# Calculated surface energy, minimum direct gap and ionisation energy of films with (10-10) faces

Calculated values of the surface energy, minimum direct gap and ionisation energy are reported for 14 films with (10-10) faces. Quantum ESPRESSO was used throughout, with PBEsol as the method.

| crystal | crystal structure | film | surface energy (J/m²) | minimum direct gap (eV) | ionisation energy (eV) |
|---|---|---|---|---|---|
| ZrSiC2(10-10) | P6_3mc | 14.2 Å | 1.0 | 0.375 | 3.2 |
| Pb6Te5Se(10-10) | P-3m1 | 3.9 Å | 0.5 | 0.438 | 4.5 |
| HgTe(10-10) | P3_121 | 6.5 Å | 0.3 | 0.609 | 4.8 |
| Pb3SeS2(10-10) | P-3m1 | 11.0 Å | 0.5 | 0.776 | 4.9 |
| ScGaN2(10-10) | R-3m | 5.4 Å | 1.6 | 0.906 | 3.6 |
| CdHgS2(10-10) | P6_3mc | 3.6 Å | 0.3 | 1.163 | 5.5 |
| CdSe(10-10) | wurtzite | 7.5 Å | 0.3 | 1.298 | 5.7 |
| ScAl3In2N6(10-10) | P31m | 9.8 Å | 1.5 | 1.664 | 5.5 |
| AlGa5N6(10-10) | P31m | 14.3 Å | 1.9 | 2.101 | 6.0 |
| BaZnO2(10-10) | P3_121 | 11.9 Å | 0.9 | 2.138 | 4.3 |
| CaMgO2(10-10) | R-3m | 3.7 Å | 1.5 | 2.478 | 4.4 |
| BaCa2F6(10-10) | P-3m1 | 10.5 Å | 0.5 | 5.893 | 6.9 |
| Li2ZrF6(10-10) | P-31m | 8.6 Å | 0.3 | 6.880 | 8.8 |
| YF3(10-10) | P-3m1 | 17.0 Å | 0.4 | 7.269 | 9.0 |

A higher ionisation energy is generally accompanied by a larger minimum direct gap, although the trend is not strict. This tendency does not hold for CdHgS2(10-10) and CaMgO2(10-10). Although CdHgS2(10-10) has the higher ionisation energy of the two (5.5 eV against 4.4 eV), its minimum direct gap, 1.163 eV, is smaller than that of CaMgO2(10-10), 2.478 eV. The trend is not followed by Pb3SeS2(10-10) and BaZnO2(10-10) either. With 4.9 eV, Pb3SeS2(10-10) has the higher ionisation energy of the two (compared with 4.3 eV for BaZnO2(10-10)), but its minimum direct gap of 0.776 eV is smaller than that of BaZnO2(10-10), 2.138 eV. Of all entries, YF3(10-10) shows the largest minimum direct gap (7.269 eV) and ZrSiC2(10-10) the smallest (0.375 eV). For the 3 crystals that contain fluorine, the minimum direct gap averages 6.681 eV, against 1.268 eV for all other entries.